The 8 crystals of four elements in the table were treated with HSE06 in the unnamed code, and their formation energy and mean nearest-neighbour distance are given as calculated.

```
crystal      structure  formation energy (eV/atom)  mean nearest-neighbour distance (Å)
MgCdPb2Sb4         I-4                     -0.0500                                 2.85
Zr4Ti4Ag3Au       I4mm                     -0.1326                                 2.84
TiTa8NbMo2         P-1                     -0.0653                                 2.75
Zr3Ti3SiGe2      P-62m                     -0.8869                                 2.67
CdCu2SiTe4        Aem2                     -0.2150                                 2.57
In2CuAgS4          I-4                     -0.5965                                 2.41
Ba2HfTaO6        Fm-3m                     -3.1712                                 2.21
MgMnW2O8            P2                     -2.3046                                 1.87
```

The lowest formation energy, -3.1712 eV/atom, belongs to Ba2HfTaO6, and the highest, -0.0500 eV/atom, to MgCdPb2Sb4. Ordered by mean nearest-neighbour distance, the crystals fall roughly into the same order of formation energy. Compared with TiTa8NbMo2, Zr4Ti4Ag3Au has a larger mean nearest-neighbour distance (2.84 Å against 2.75 Å) but a lower formation energy (-0.1326 eV/atom against -0.0653 eV/atom), contrary to the trend.